### Table of volume per atom, minimum optical phonon frequency and Young's modulus for crystals that contain arsenic

The table below lists the volume per atom, minimum optical phonon frequency and Young's modulus of 12 crystals that contain arsenic, all calculated with PBEsol in VASP.

```
crystal                volume per atom (Å³)  min. optical phonon at Γ (cm⁻¹)  Young's modulus (GPa)
BaCa2As2 (Cmc2_1)                      30.3                             56.0                  53.45
Al2Ga3Sb4As (Imm2)                     27.6                             45.0                  80.05
AlIn2As2P (I-4m2)                      25.4                             56.5                  83.41
GaIn2As2P (Cm)                         25.3                             56.2                  84.42
CdAs2 (I4_122)                         24.7                             49.8                  53.00
BaCuAs (P-6m2)                         24.1                            100.1                  91.92
RbMg4ScAs4 (P2/m)                      23.3                             37.7                  82.24
Al2GaAs3 (Cc)                          22.9                             62.4                 102.26
NbRuAs (half-Heusler)                  17.1                            202.5                 191.95
GaBAsP (R3m)                           16.7                             98.1                 179.53
HfTiAsC (P4/mmm)                       15.0                           -148.0                 259.29
AlBAsN (Pmm2)                          12.1                            186.1                 172.20
```

The Young's modulus spans from 53.00 GPa for CdAs2 to 259.29 GPa for HfTiAsC. The Young's modulus and the volume per atom mostly move in opposite directions here. Al2Ga3Sb4As and CdAs2 go against this. Although Al2Ga3Sb4As has the higher Young's modulus of the two, 80.05 GPa against 53.00 GPa, its volume per atom is larger, 27.6 Å³ against 24.7 Å³. GaIn2As2P and RbMg4ScAs4 are another exception: GaIn2As2P has the higher Young's modulus (84.42 GPa against 82.24 GPa), yet its volume per atom is larger, at 25.3 Å³ compared with 23.3 Å³. Negative values in the phonon table should be read as imaginary frequencies, and any imaginary frequency tells us the structure is not stable in the form given here.